The following table gives the density of states near the Fermi level and work function for 6 films with (0001) faces. These values come from PBEsol calculations carried out in the unnamed code.

| crystal | crystal structure | film | DOS within 0.2 eV of the Fermi level (states/eV per atom) | work function (eV) |
|---|---|---|---|---|
| Mg3Sn(0001) | – | 10 Å, Mg at the surface | 0.4 | 3.7 |
| Cu(0001) | – | 8 Å, Cu at the surface | 0.4 | 4.9 |
| Hf5Sn6Pb4(0001) | – | 13 Å, Pb at the surface | 0.7 | 4.0 |
| HfSn2(0001) | P6_222 | 7.6 Å | 0.8 | 4.1 |
| CuRu(0001) | – | 8 Å, Ru at the surface | 1.4 | 5.6 |
| Lu(0001) | hcp | 16.1 Å | 2.0 | 3.4 |

The density of states near the Fermi level and the work function show no clear relation in this set. Averaged over the 3 crystals that contain tin, the work function is 3.9 eV, against 4.6 eV for the other crystals.